Below are the formation energy and volume per atom of 18 crystals that contain selenium, all computed with PBE+D3(BJ) using VASP 6.6.1.

```json
[
  {"crystal": "ScAsTe2Se2", "structure": "P-6m2", "formation energy (eV/atom)": -0.5021, "volume per atom (Å³)": 24.860},
  {"crystal": "ZnBe2CdTe2Se2", "structure": "Cm", "formation energy (eV/atom)": -0.4424, "volume per atom (Å³)": 23.378},
  {"crystal": "Mo2Se3S", "structure": "C2/m", "formation energy (eV/atom)": -0.7575, "volume per atom (Å³)": 19.161},
  {"crystal": "MoTeSe", "structure": "P3m1", "formation energy (eV/atom)": -0.4481, "volume per atom (Å³)": 21.855},
  {"crystal": "BeSbSe3", "structure": "R-3", "formation energy (eV/atom)": -0.0732, "volume per atom (Å³)": 22.119},
  {"crystal": "HfPtSe2S2", "structure": "P-3m1", "formation energy (eV/atom)": -0.8855, "volume per atom (Å³)": 20.712},
  {"crystal": "Sc2Bi2Se3", "structure": "R-3m", "formation energy (eV/atom)": -0.5483, "volume per atom (Å³)": 26.038},
  {"crystal": "NaGaSeS", "structure": "P3m1", "formation energy (eV/atom)": -0.2618, "volume per atom (Å³)": 25.169},
  {"crystal": "BiSe", "structure": "NiAs type", "formation energy (eV/atom)": -0.1769, "volume per atom (Å³)": 26.771},
  {"crystal": "CdSe3N", "structure": "C2/m", "formation energy (eV/atom)": 0.2854, "volume per atom (Å³)": 21.637},
  {"crystal": "Ta2Mo2TeSe7", "structure": "P3m1", "formation energy (eV/atom)": -0.6758, "volume per atom (Å³)": 21.090},
  {"crystal": "VW3Se6S2", "structure": "Pm", "formation energy (eV/atom)": -0.6696, "volume per atom (Å³)": 18.990},
  {"crystal": "NbMoSe2S2", "structure": "P3m1", "formation energy (eV/atom)": -0.9179, "volume per atom (Å³)": 19.103},
  {"crystal": "Mo4Te2Se3S3", "structure": "Pm", "formation energy (eV/atom)": -0.6792, "volume per atom (Å³)": 19.788},
  {"crystal": "NbW3Se4S4", "structure": "R3m", "formation energy (eV/atom)": -0.8139, "volume per atom (Å³)": 18.578},
  {"crystal": "Mo4Se3S5", "structure": "P3m1", "formation energy (eV/atom)": -0.8743, "volume per atom (Å³)": 18.144},
  {"crystal": "NbGaSe4", "structure": "P2/m", "formation energy (eV/atom)": -0.5214, "volume per atom (Å³)": 22.114},
  {"crystal": "VAlSe2S2", "structure": "P2/m", "formation energy (eV/atom)": -0.7466, "volume per atom (Å³)": 19.150}
]
```

BiSe tops the table in volume per atom with 26.771 Å³, while Mo4Se3S5 is at the bottom with 18.144 Å³. In most cases, a crystal with a higher formation energy also has a larger volume per atom. CdSe3N and Sc2Bi2Se3 are an exception. With 0.2854 eV/atom against -0.5483 eV/atom, CdSe3N has the higher formation energy, yet its volume per atom of 21.637 Å³ is smaller than the 26.038 Å³ of Sc2Bi2Se3. Mean volume per atom: 19.866 Å³ for the 9 crystals that contain sulfur, 23.318 Å³ for the others. Calculations of this kind do not show whether all of these crystals can be made, and some exist only on paper.